# Computed band gaps for crystals of space group Fm-3m that contain tin

Below are band gaps of 7 crystals of space group Fm-3m that contain tin. The values come from PBEsol calculations run in the unnamed code. Mean atomic mass is not a calculated result. It follows from the formula.

| crystal | mean atomic mass (u) | band gap (eV) |
|---|---|---|
| CoSn3 | 103.8 | 0.00 |
| K2SnBr6 | 75.1 | 1.04 |
| CaSnF6 | 34.1 | 5.65 |
| Cs2SnI6 | 127.3 | 0.00 |
| Rb2SnCl6 | 55.8 | 2.44 |
| SnSe | 98.8 | 0.33 |
| Mg2Sn | 55.8 | 0.00 |

In most pairs of crystals, the one with the larger band gap has the lower mean atomic mass. The tendency does not hold for SnSe and Mg2Sn. Despite a larger band gap (0.33 eV against 0.00 eV), SnSe has a higher mean atomic mass, 98.8 u against 55.8 u.